The table lists the volume per atom and density of 12 crystals with the rock-salt structure, calculated with RPBE in GPAW. The mean atomic mass needs no calculation of the crystal. The formula gives it.

```
crystal,volume per atom (Å³),mean atomic mass (u),density (g/cm³)
AlCl,30.21,31.2,1.72
LiCl,18.00,21.2,1.96
CaO,14.64,28.0,3.18
MgO,9.93,20.2,3.37
ScS,18.17,38.5,3.52
ScAs,21.26,59.9,4.68
SrO,18.25,51.8,4.71
TiC,10.38,29.9,4.79
SnTe,33.91,123.2,6.03
CoO,9.95,37.5,6.25
PbTe,36.59,167.4,7.60
HfC,12.87,95.3,12.29
```

Of these, PbTe has the largest volume per atom (36.59 Å³) and MgO the smallest volume per atom (9.93 Å³). As a tendency, the volume per atom is larger where the mean atomic mass is higher. HfC breaks this tendency: its mean atomic mass is higher than that of AlCl (95.3 u against 31.2 u), yet its volume per atom is smaller (12.87 Å³ against 30.21 Å³). The tendency fails for CoO and LiCl too. With 37.5 u against 21.2 u, the mean atomic mass of CoO is higher, yet its volume per atom, 9.95 Å³, is smaller than the 18.00 Å³ found for LiCl. The mean volume per atom is 13.19 Å³ among the 4 crystals that contain oxygen and 22.67 Å³ among the rest.